For 11 aluminium vacancies in crystals that contain aluminium, the defect formation energy, density of states near the Fermi level and maximum shift of a host atom were calculated with PBEsol using the unnamed code, and the results are collected in the following table.

\begin{tabular}{lrrrrr}
\hline
crystal & crystal structure & defect & defect formation energy (eV) & DOS within 0.4 eV of the Fermi level (states/eV per atom) & max. shift of a host atom (Å) \\
\hline
AlCu & C2/m & Al vacancy (next to 3 Al and 8 Cu), cell of 29 atoms & 1.364 & 0.242 & 0.236 \\
Al2Cu & Cmcm & Al vacancy (next to 8 Al and 4 Cu), cell of 35 atoms & 0.535 & 0.341 & 0.204 \\
ThAl4C4 & I4/m & Al vacancy, cell of 26 atoms & 5.967 & 0.403 & 0.183 \\
ThAl2 & P6/mmm & Al vacancy, cell of 35 atoms & 2.026 & 0.481 & 0.161 \\
TiTa4Al18W & Cmmm & Al vacancy (next to 8 Al, 2 Ta, 1 Ti and 1 W), cell of 47 atoms & 2.293 & 0.281 & 0.155 \\
LaYAl6 & P-6m2 & Al vacancy (site 1 of 2), cell of 47 atoms & 1.685 & 0.395 & 0.100 \\
TiAl2 & Cmmm & Al vacancy (site 1 of 3), cell of 35 atoms & 1.399 & 0.555 & 0.084 \\
AlCo & C2/m & Al vacancy, cell of 35 atoms & 2.957 & 0.807 & 0.074 \\
Ti5AlSb2 & I4/mcm & Al vacancy, cell of 31 atoms & 3.190 & 1.074 & 0.069 \\
AlCoCu2 & R-3m & Al vacancy, cell of 35 atoms & 0.348 & 0.683 & 0.061 \\
AlFe3 & Cu3Au type & Al vacancy, cell of 31 atoms & 2.651 & 0.788 & 0.048 \\
\hline
\end{tabular}

Where the density of states near the Fermi level is higher, the maximum shift of a host atom is mostly smaller. Compared with the Al vacancy in TiTa4Al18W, the Al vacancy in ThAl4C4 has the higher density of states near the Fermi level (0.403 states/eV per atom against 0.281 states/eV per atom). Even so, its maximum shift of a host atom is larger: 0.183 Å against 0.155 Å. Among these crystals, the largest maximum shift of a host atom belongs to the Al vacancy in AlCu (0.236 Å) and the smallest maximum shift of a host atom to the Al vacancy in AlFe3 (0.048 Å).

Only neutral defects are treated. For their energies, atoms are exchanged with the pure elements.